Comparing crystals that contain magnesium by electronic permittivity, band gap, static permittivity and volume per atom

For 7 crystals that contain magnesium we calculated the electronic permittivity, band gap, static permittivity and volume per atom with PBE in VASP, and the results are in the table below.

```
crystal             electronic relative permittivity  band gap (eV)  static relative permittivity  volume per atom (Å³)
MgF2 (Pa-3)                                      2.1          6.693                           9.1                  10.4
Mg2ZnS3 (Immm)                                   6.6          1.398                          41.4                  17.5
Mg4PBr5 (P-62m)                                  3.8          1.877                          12.2                  29.1
NaLiMg2V2O8 (Amm2)                               3.5          3.494                          12.2                  11.7
Mg2ZnO3 (P-3m1)                                  3.7          2.892                          15.4                   9.8
MgZn3O4 (Pm-3m)                                  4.9          0.994                          23.0                  10.1
MgSnO2 (P2_1/m)                                  4.8          1.958                          10.1                  17.0
```

There is a rough trend that the electronic permittivity is lower where the band gap is larger. Mg2ZnS3 and MgZn3O4 go the other way. Although the band gap of Mg2ZnS3 (1.398 eV) is larger than that of MgZn3O4 (0.994 eV), the electronic permittivity of Mg2ZnS3 (6.6) is higher than that of MgZn3O4 (4.9). Averaged over the 3 crystals that contain zinc, the band gap is 1.761 eV. For the rest it is 3.506 eV.